**Volume per atom and transverse speed of sound of crystals of space group Cmc2_1**

This table gives calculated volume per atom and transverse speed of sound of 17 crystals of space group Cmc2_1. The calculations were done with PET-MAD-S 1.6 in UPET 0.3.1.

\begin{tabular}{lrr}
\hline
crystal & volume per atom (Å³) & transverse speed of sound (km/s) \\
\hline
Ag2SnTe2Se & 31.67 & 1.3 \\
Ba2YScSe5 & 29.86 & 2.2 \\
SiGe3Sn2 & 26.07 & 2.7 \\
Mg3Se2S & 25.10 & 2.5 \\
Li2La2Si2Ge & 21.38 & 2.9 \\
Si2As2O & 20.36 & 3.1 \\
Li2S3 & 18.95 & 2.8 \\
Ga3As2N & 18.15 & 3.1 \\
WAs2 & 17.20 & 3.1 \\
Ga2BP3 & 16.90 & 4.3 \\
Si3Ge2C & 16.75 & 4.4 \\
BaSrSi2N4 & 14.53 & 2.6 \\
SrZnF4 & 13.67 & 2.5 \\
Si3GeC2 & 12.95 & 5.5 \\
In2BN3 & 11.32 & 3.8 \\
ZrWMoN3 & 10.82 & 3.8 \\
InB2N3 & 8.16 & 5.5 \\
\hline
\end{tabular}

Crystals with higher transverse speeds of sound mostly have smaller volumes per atom. Si2As2O and SrZnF4 go against this. Si2As2O has the higher transverse speed of sound (3.1 km/s against 2.5 km/s), yet its volume per atom, 20.36 Å³, is larger than that of SrZnF4, 13.67 Å³. The 3 crystals that contain selenium have a mean volume per atom of 28.88 Å³, the others one of 16.23 Å³. Not every crystal here is known to exist outside calculations, and this kind of calculation does not show which ones can be made.